This table brings together 16 crystals that contain yttrium and reports their density and volume per atom, which we compute with PET-OMat-S in UPET. Unlike the other columns, the mean atomic mass needs no calculation, since the formula fixes it.

| crystal | structure | density (g/cm³) | volume per atom (Å³) | mean atomic mass (u) |
|---|---|---|---|---|
| Y4MgScIr2 | R-3m | 7.40 | 22.693 | 101.2 |
| YSc | R-3m | 3.92 | 28.340 | 66.9 |
| YGa3N4 | C2/m | 6.43 | 11.434 | 44.3 |
| YGa3N4 | Pmmm | 6.56 | 11.199 | 44.3 |
| YZr2Al3Ni3 | Ima2 | 5.84 | 16.701 | 58.7 |
| Y3Sc4InN8 | Pm | 5.40 | 12.952 | 42.1 |
| YTiO3 | cubic perovskite | 5.19 | 11.815 | 37.0 |
| Y5Ga2N7 | R3m | 4.88 | 16.585 | 48.7 |
| YSc2InN4 | Pmm2 | 5.70 | 12.729 | 43.7 |
| Y2Al3InN6 | C2/m | 5.63 | 11.250 | 38.1 |
| YNi4B | P6/mmm | 7.49 | 12.353 | 55.7 |
| YIr2Si2 | P4/nmm | 10.45 | 16.828 | 105.9 |
| Y2B | R-3m | 4.02 | 25.953 | 62.9 |
| YSc3In2N6 | Pmm2 | 5.91 | 12.580 | 44.8 |
| BaY2NiO5 | Immm | 5.99 | 13.986 | 50.4 |
| YNbSi2O8 | I-4m2 | 4.44 | 11.397 | 30.5 |

The volume per atom ranges from 11.199 Å³ for YGa3N4 (Pmmm) to 28.340 Å³ for YSc. As a rule, the crystals with the larger volume per atom also show the higher mean atomic mass. Compare YTiO3 with YGa3N4 (Pmmm): the volume per atom of YTiO3, 11.815 Å³, exceeds that of YGa3N4 (Pmmm), 11.199 Å³, yet the mean atomic mass of YTiO3, 37.0 u, is lower than the 44.3 u of YGa3N4 (Pmmm).

Calculations like these do not establish that every crystal here can be made. Several exist only on paper.